## Calculated maximum atomic spin moment and density of states near the Fermi level for crystals that contain iron

For 10 crystals that contain iron, the maximum atomic spin moment and density of states near the Fermi level were calculated with optB88-vdW. The calculations were done in SIESTA. The table shows the results. These calculations start from structures that had already been relaxed with PBE. We should keep one limit in mind. These calculations cannot tell whether each crystal can actually be made. Some are only known on paper.

| crystal | structure | max. spin moment of an atom (μB) | DOS within 0.2 eV of the Fermi level (states/eV per atom) |
|---|---|---|---|
| LiScFe2O4 | P4/mmm | 2.59 | 0.46 |
| Fe7Pt | Cmmm | 2.68 | 0.90 |
| La2FeCoO6 | P4/mmm | 2.84 | 0.57 |
| Li3Fe | Cu3Au type | 2.87 | 1.35 |
| FeNi3 | Cu3Au type | 2.91 | 0.75 |
| FeAu4 | R-3m | 2.94 | 0.60 |
| FePt3 | Cu3Au type | 3.28 | 1.10 |
| FePd3 | Cu3Au type | 3.33 | 0.81 |
| MnFeNi2 | Pmmm | 3.33 | 0.89 |
| KTi2FeO6 | P4/mmm | 3.84 | 0.18 |

Knowing the maximum atomic spin moment of a crystal in this table does not help much to guess its density of states near the Fermi level.